## Results for films with (11-20) faces: density of states near the Fermi level and work function

The table below lists the density of states near the Fermi level and work function I have calculated so far for 13 films with (11-20) faces, using r2SCAN in VASP. I did not relax the structures in this step. They come from an earlier relaxation with PBEsol.

```
crystal         crystal structure                    film  DOS within 0.2 eV of the Fermi level (states/eV per atom)  work function (eV)
NiS(11-20)                    R3m                  18.8 Å                                                      0.386               5.319
CoNiAs2(11-20)                  –  7 Å, Co at the surface                                                      0.527               5.149
AlNiCu2(11-20)               R-3m                   6.5 Å                                                      0.539               4.501
MoN(11-20)                WC type                  10.0 Å                                                      0.472               4.285
HfTaN2(11-20)               P-6m2                   7.5 Å                                                      0.462               4.247
CuAg(11-20)                  P3m1                   5.5 Å                                                      0.343               4.209
WMoN(11-20)                   R3m                   4.3 Å                                                      0.723               4.102
AlWN2(11-20)                 P3m1                   8.9 Å                                                      0.252               3.634
Ta2C(11-20)             CdI2 type                   6.2 Å                                                      0.874               3.564
HfTa(11-20)                  R-3m                  10.6 Å                                                      1.224               3.400
Zr(11-20)                     hcp                  11.1 Å                                                      0.890               3.042
LiVO2(11-20)                 R-3m                   4.1 Å                                                      0.212               3.023
NaMoO2(11-20)                R-3m                   7.1 Å                                                      0.186               2.356
```

Among these results, NaMoO2(11-20) has the smallest work function (2.356 eV) and NiS(11-20) the largest work function (5.319 eV). As far as these results go, there is no clear link between work function and density of states near the Fermi level.